Crystals of two elements: refractive index at 589 nm with excitons and exciton binding energy

For 10 crystals of two elements, the table gives refractive index at 589 nm with excitons and exciton binding energy as calculated with G0W0+BSE in VASP 6.6.1. Before these calculations, all structures had been relaxed with r2SCAN+rVV10. The mean atomic mass follows directly from each formula.

```
crystal           mean atomic mass (u)  refractive index at 589 nm, with excitons  binding energy of the lowest direct exciton (eV)
BN (P-6m2)                          12                                      2.128                                               0.8
BN (zinc blende)                    12                                      2.150                                               0.4
CO2 (rutile)                        15                                      1.486                                               4.7
CO2 (P4_2/mnm)                      15                                      1.480                                               4.7
CO2 (Cmce)                          15                                      1.486                                               4.8
CO2 (Pa-3)                          15                                      1.470                                               4.4
GeH4 (C2/c)                         15                                      2.189                                               0.6
CS2 (rutile)                        25                                      1.898                                               2.2
Se2C (Pa-3)                         57                                      2.075                                               1.8
Se2C (Pna2_1)                       57                                      2.127                                               1.6
```

Exciton binding energy and refractive index at 589 nm with excitons tend to move in opposite directions, a larger exciton binding energy mostly paired with a lower refractive index at 589 nm with excitons. One exception is CO2 (Cmce). Its exciton binding energy is larger than that of CO2 (Pa-3), 4.8 eV against 4.4 eV, but its refractive index at 589 nm with excitons is higher, 1.486 against 1.470. For the 4 crystals that contain oxygen, the mean refractive index at 589 nm with excitons is 1.480. For the rest it is 2.095. At 2.189, the refractive index at 589 nm with excitons of GeH4 is the highest in the table. At 1.470, that of CO2 (Pa-3) is the lowest.